# Table of minimum direct gaps for crystals of two elements

For 11 crystals of two elements I ran LDA calculations in SIESTA to get the minimum direct gaps. The values are in the table. All geometries come from an earlier relaxation with HSE06. Mean atomic masses follow from the formulas alone.

<table>
<tr><th>crystal</th><th>minimum direct gap (eV)</th><th>mean atomic mass (u)</th></tr>
<tr><td>SiO2 (C222_1)</td><td>5.8</td><td>20.0</td></tr>
<tr><td>Si3N4 (P31c)</td><td>4.6</td><td>20.0</td></tr>
<tr><td>SrN6 (Fddd)</td><td>3.7</td><td>24.5</td></tr>
<tr><td>SiC (P6_3mc)</td><td>3.3</td><td>20.0</td></tr>
<tr><td>SrO2 (Cmcm)</td><td>2.9</td><td>39.9</td></tr>
<tr><td>Ga2O3 (Pbcn)</td><td>2.7</td><td>37.5</td></tr>
<tr><td>ZnS (P3m1)</td><td>2.1</td><td>48.7</td></tr>
<tr><td>Mg3N2 (R-3c)</td><td>1.4</td><td>20.2</td></tr>
<tr><td>WO3 (Pbcn)</td><td>1.3</td><td>58.0</td></tr>
<tr><td>K2S3 (Cmc2_1)</td><td>1.3</td><td>34.9</td></tr>
<tr><td>CdS (P3m1)</td><td>1.0</td><td>72.2</td></tr>
</table>

As a rough rule, a larger minimum direct gap comes with a lower mean atomic mass in these crystals. One exception is SrO2: its minimum direct gap is larger than that of Mg3N2 (2.9 eV against 1.4 eV), yet its mean atomic mass is higher (39.9 u against 20.2 u). SiO2 has the largest minimum direct gap in the table (5.8 eV), and CdS has the smallest minimum direct gap (1.0 eV).